The mean nearest-neighbour distance and surface energy of films that contain silver as calculated

The table below lists the mean nearest-neighbour distance and surface energy of 8 films that contain silver, as I calculated them with MACE-MPA-0+D3(BJ) in MACE.

| crystal | crystal structure | film | mean nearest-neighbour distance (Å) | surface energy (J/m²) |
|---|---|---|---|---|
| AgCl(001) | rock salt | 11.2 Å | 2.760 | 0.4 |
| Ag2Se(100) | P2_12_12_1 | 9.0 Å | 2.581 | 0.6 |
| CdAg2SiTe4(100) | I-42m | 15.7 Å | 2.620 | 0.6 |
| LaAgO2(11-20) | P6_3/mmc | 3.8 Å | 2.098 | 0.9 |
| Ag2O(111) | Pn-3m | 8.1 Å | 2.084 | 0.8 |
| AgP2(001) | P2_1/c | 7.1 Å | 2.254 | 1.2 |
| In2Ag3BiO6(010) | C2/m | 5.1 Å | 2.095 | 1.0 |
| RbHfAgTe3(010) | P2_1/m | 12.5 Å | 2.891 | 0.5 |

I find that a higher surface energy usually goes with a smaller mean nearest-neighbour distance here. I note AgP2(001) and Ag2O(111) as one departure from the rule. The surface energy of AgP2(001) (1.2 J/m²) is higher than that of Ag2O(111) (0.8 J/m²), and still its mean nearest-neighbour distance, 2.254 Å, is larger than 2.084 Å.